**Calculated density and Debye temperature of crystals of space group Pmc2_1**

This table holds calculated density and Debye temperature for 11 crystals of space group Pmc2_1, obtained with PET-OMat-S in UPET 0.3.1.

| crystal | density (g/cm³) | elastic Debye temperature (K) |
|---|---|---|
| NiPdSn2 | 9.054 | 236.07 |
| NiIrGe2 | 11.087 | 319.73 |
| NiPtSiGe | 10.132 | 325.38 |
| Al2CoPt | 9.148 | 332.06 |
| FePtB2 | 11.971 | 358.67 |
| NbPt2Si3 | 10.068 | 368.45 |
| VPt2Si3 | 9.995 | 383.90 |
| TaVGe4 | 8.811 | 396.08 |
| VCo4Ge | 8.761 | 440.40 |
| Al4FeOs | 7.172 | 447.38 |
| V2SiGe | 6.040 | 497.33 |

At the top of the range in density stood FePtB2 with 11.971 g/cm³, and at the bottom V2SiGe with 6.040 g/cm³. Crystals with a higher Debye temperature mostly had a lower density.

FePtB2 and NiPdSn2 went against this. FePtB2 had the higher Debye temperature, 358.67 K against 236.07 K, but its density, 11.971 g/cm³, was higher than the 9.054 g/cm³ of NiPdSn2. The mean density was 10.263 g/cm³ for the 5 crystals that contain platinum, against 8.488 g/cm³ for the rest.